### On the band gap and effective electron mass of single layers

For 11 single layers I calculated the band gap and effective electron mass with r2SCAN, using VASP, and the following table sets out the results. The crystal structures had been relaxed beforehand with a different method, PBEsol.

```
crystal      band gap (eV)  electron mass (mₑ)
SbAs3Te3Se3          0.741                0.11
Bi3SbTe3Se3          1.159                0.12
In2SbCl              1.175                0.23
GaInSeS              2.303                0.23
GaInS2               2.586                0.24
Pb3ICl5              3.349                0.41
Zr2SeS3              1.028                0.45
MgSn3O4              3.048                0.65
MgZnSn6O8            3.050                0.66
ZnSn3O4              2.951                0.79
Ba3ICl5              5.530                1.26
```

Where the effective electron mass is larger, the band gap is mostly larger as well. Compare Zr2SeS3 and GaInSeS. The effective electron mass is 0.45 mₑ for Zr2SeS3 and 0.23 mₑ for GaInSeS, the band gap 1.028 eV and 2.303 eV. Here the crystal with the larger effective electron mass has the smaller band gap, contrary to the trend. Of the crystals in the table, Ba3ICl5 has the largest effective electron mass (1.26 mₑ) and SbAs3Te3Se3 the smallest (0.11 mₑ). If I average the effective electron mass over the 3 crystals that contain antimony, I get 0.15 mₑ. For the rest the mean is 0.59 mₑ.